# Lattice parameter a and elastic constant C13 in a set of crystals of space group I-4m2 that contain lead

Calculations with PET-OMAD-S in UPET provide the lattice parameter a and elastic constant C13 of 6 crystals of space group I-4m2 that contain lead, which are given in the table below.

\begin{tabular}{lrr}
\hline
crystal & a (Å) & C13 (GPa) \\
\hline
Ge4SnPb & 4.258 & 38.4 \\
Ge2Pb3C & 4.185 & 40.1 \\
Ge2SnPb2C & 4.141 & 42.4 \\
Ge3Pb5C2 & 4.134 & 44.4 \\
Si2Ge3Pb & 4.066 & 49.5 \\
Si4Ge5Pb & 3.997 & 51.1 \\
\hline
\end{tabular}

If the crystals are ranked by elastic constant C13, the ranking by lattice parameter a appears exactly reversed.